Band gap on the k-point mesh and volume per atom across crystals that contain fluorine

This brief covers 10 crystals that contain fluorine. Their band gap on the k-point mesh and volume per atom, as listed in the table, were calculated with PBE+U in VASP 6.6.1. Gaps under 0.1 eV are given as zero.

```
crystal              gap on the k-point mesh (eV)  volume per atom (Å³)
MnPtF4 (I4/mcm)                              1.43                  13.0
MnCu2F6 (P2_1/c)                             0.00                  12.5
RbCd3CoF9 (Cc)                               1.35                  19.0
Rb2NaCoF6 (I4/mmm)                           2.20                  15.7
MgNiCuF6 (P-31c)                             0.00                  11.4
CsCrF4 (P-62m)                               2.97                  18.4
ZnCrTl2F7 (Ima2)                             2.79                  16.2
Cs2RbNi2F7 (I4/mmm)                          5.49                  17.1
Cs2LiNi3F12 (C2/m)                           1.14                  14.7
Ba3CaMn4F16 (Cm)                             3.45                  16.2
```

In general, the band gap on the k-point mesh is larger where the volume per atom is larger, although the trend is not strict. The tendency does not hold for RbCd3CoF9 compared with Ba3CaMn4F16. Although the volume per atom of RbCd3CoF9 is larger, 19.0 Å³ as opposed to 16.2 Å³, its band gap on the k-point mesh of 1.35 eV is smaller than the 3.45 eV of Ba3CaMn4F16. Averaged over the 3 crystals that contain caesium, the band gap on the k-point mesh is 3.20 eV. For the remaining crystals the mean is 1.60 eV.